**Computed mean nearest-neighbour distance and density for crystals that contain tungsten**

The table lists the mean nearest-neighbour distance and density of 16 crystals that contain tungsten, calculated with MACE-MPA-0 in MACE. The mean atomic mass comes from the formula, not from the calculations.

```
crystal           mean nearest-neighbour distance (Å)  mean atomic mass (u)  density (g/cm³)
TiWO5 (I4mm)                                     1.88                    45             4.12
Mg3WO6 (P2_1/c)                                  1.98                    35             5.45
W3MoO12 (I4mm)                                   1.87                    52             6.01
TiAl4W (F222)                                    2.69                    57             6.01
W3SeO12 (Pmmm)                                   1.89                    51             6.16
HfTiNbWO8 (Pm)                                   2.03                    53             7.20
NbWSe4 (Cmmm)                                    2.53                    99             7.22
HfWO4 (P2_1)                                     2.09                    71            10.02
WMo7N8 (P2/m)                                    2.16                    60            10.11
TaWSi2Ge2 (P4mm)                                 2.66                    94            10.55
WMoGeC (P3m1)                                    2.31                    91            11.83
TiW (P2_1/m)                                     2.73                   116            11.89
W2SiC (Pmm2)                                     2.28                   102            12.76
TaWC2 (C2/m)                                     2.17                    97            14.81
TiW4 (C2/m)                                      2.73                   157            16.21
CoW5 (Cmmm)                                      2.67                   163            17.79
```

Crystals with a higher mean atomic mass tend to have a larger mean nearest-neighbour distance as well. The tendency does not hold for W2SiC and TiAl4W: the mean atomic mass of W2SiC is higher (102 u against 57 u), but its mean nearest-neighbour distance, 2.28 Å, is smaller than that of TiAl4W, 2.69 Å. W3MoO12 and Mg3WO6 form another exception. Although the mean atomic mass of W3MoO12 is higher (52 u against 35 u), its mean nearest-neighbour distance is smaller (1.87 Å against 1.98 Å).